# Debye temperature and volume per atom of crystals that contain silicon from calculation

The table below lists the Debye temperature and volume per atom of 10 crystals that contain silicon. I calculated all values with MACE-MPA-0 in MACE.

| crystal | structure | elastic Debye temperature (K) | volume per atom (Å³) |
|---|---|---|---|
| SiSn3O8 | P2 | 573.0 | 11.114 |
| Mg2SiSnN4 | Aem2 | 576.6 | 12.622 |
| ScCo4Si | P-6m2 | 448.5 | 12.982 |
| Ta2SiC | P4/mmm | 411.0 | 13.666 |
| NbWSi4 | P4/mmm | 620.1 | 14.043 |
| ZrSiN2O | Cm | 501.7 | 14.789 |
| PdPtSiGe | Pm | 294.5 | 15.778 |
| HgSiAsN | P3m1 | 199.8 | 19.255 |
| Si2Ge3Sn | Cm | 295.8 | 23.965 |
| ZnSiSb2 | R3m | 185.4 | 28.705 |

Of all the crystals here, ZnSiSb2 has the largest volume per atom (28.705 Å³), while SiSn3O8 has the smallest (11.114 Å³). As a tendency, the volume per atom falls as the Debye temperature rises in this table. Compare NbWSi4 with SiSn3O8. Although NbWSi4 has the higher Debye temperature, 620.1 K against 573.0 K, its volume per atom of 14.043 Å³ is larger than that of SiSn3O8, 11.114 Å³. I find almost the same Debye temperature for PdPtSiGe and Si2Ge3Sn, 294.5 K against 295.8 K, while the volume per atom differs clearly: 15.778 Å³ against 23.965 Å³. Whether all of these crystals can be made is not something these calculations reveal, and some exist only on paper.